# Calculated lattice parameter c and c-axis thermal expansion coefficient at 300 K of crystals of space group I4/mmm that contain gold

The table below lists the lattice parameter c and c-axis thermal expansion coefficient at 300 K of 7 crystals of space group I4/mmm that contain gold, calculated with PET-OMAD-S in UPET.

```
crystal  c (Å)  c-axis thermal expansion coefficient at 300 K (×10⁻⁶/K)
YAu2     8.936                                                       12
LuAu2    8.840                                                       14
ZrAu2    8.719                                                        7
ScAu2    8.669                                                       13
HfAu2    8.654                                                        8
Au2Sn    8.546                                                        1
InAu2    8.448                                                       26
```

I see no clear relation between the c-axis thermal expansion coefficient at 300 K and the lattice parameter c in this table. The largest c-axis thermal expansion coefficient at 300 K in the table belongs to InAu2 (26 ×10⁻⁶/K), and the smallest to Au2Sn (1 ×10⁻⁶/K).